The table below lists the ionisation energy and band gap of 7 single layers, as calculated with r2SCAN+D3(BJ) in GPAW. Prior to these calculations, the crystal structures had been relaxed with PBE.

```
crystal     ionisation energy (eV)  band gap (eV)
BrO3                           8.5           1.28
InAsS4                         6.6           0.00
GaInSeS                        6.3           1.74
Mg2SnTeSe6                     5.8           1.16
SnO                            5.7           3.38
GaIn3Te4                       5.7           1.56
S3Br                           5.5           0.30
```

The band gap ranges from 0.00 eV for InAsS4 to 3.38 eV for SnO. No clear relation between band gap and ionisation energy is apparent in this table. The 3 crystals that contain sulfur have a mean band gap of 0.68 eV, compared with 1.84 eV for the others.